## Band gap and effective hole mass for a set of crystals that contain aluminium

The table lists the band gap and effective hole mass of 19 crystals that contain aluminium, calculated with mBJ in VASP. These calculations use structures that had already been relaxed with r2SCAN. Unlike the other columns, the mean atomic mass comes from the formula alone and was not calculated.

| crystal | structure | band gap (eV) | mean atomic mass (u) | hole mass (mₑ) |
|---|---|---|---|---|
| LaAlO3 | R-3c | 4.40 | 42.78 | 1.780 |
| La2YAlO6 | C2/m | 4.13 | 48.97 | 1.443 |
| LaMgAlO4 | I4mm | 3.97 | 36.31 | 2.323 |
| YAl2BiO6 | P-3m1 | 3.22 | 44.78 | 1.918 |
| Sc3Al3B2N8 | Pm | 3.01 | 21.84 | 1.440 |
| Ta3NbAl4O16 | Immm | 2.85 | 41.65 | 1.878 |
| LaScAl2O6 | P4/mmm | 2.69 | 33.38 | 0.887 |
| GaAlP2 | Cm | 2.45 | 39.66 | 0.424 |
| Li2AlInTe4 | I-4 | 2.36 | 83.26 | 0.583 |
| Sc3AlIn2N6 | C2/m | 2.24 | 39.63 | 0.754 |
| Al4GaAs5 | Cm | 2.17 | 55.23 | 0.286 |
| Al2TeSe4 | I4/m | 1.87 | 71.06 | 1.111 |
| Al3B2P5 | R3m | 1.71 | 25.74 | 0.411 |
| Al3Sb2As | Imm2 | 1.64 | 66.56 | 0.261 |
| Al4PN3 | Pm | 1.50 | 22.62 | 0.441 |
| Al2InSb3 | Imm2 | 1.41 | 89.01 | 0.205 |
| Al3GaPN3 | Pm | 1.37 | 27.96 | 0.462 |
| AlGaCu2Te2Se2 | C2 | 1.21 | 79.62 | 0.405 |
| AlGaInAs3 | P3m1 | 1.03 | 72.72 | 0.213 |

No crystal in the table has a band gap above that of LaAlO3, which is 4.40 eV, and none has one below that of AlGaInAs3, which is 1.03 eV. On the whole, the band gap and the effective hole mass rise together: where the band gap is larger, the effective hole mass is mostly larger too. An exception can be seen in Al4GaAs5 and Al3GaPN3. With a band gap of 2.17 eV against 1.37 eV, Al4GaAs5 has the larger band gap, and still its effective hole mass is smaller: 0.286 mₑ against 0.462 mₑ for Al3GaPN3. Averaged over the 4 crystals that contain lanthanum, the band gap comes to 3.80 eV, compared with 2.00 eV for the rest.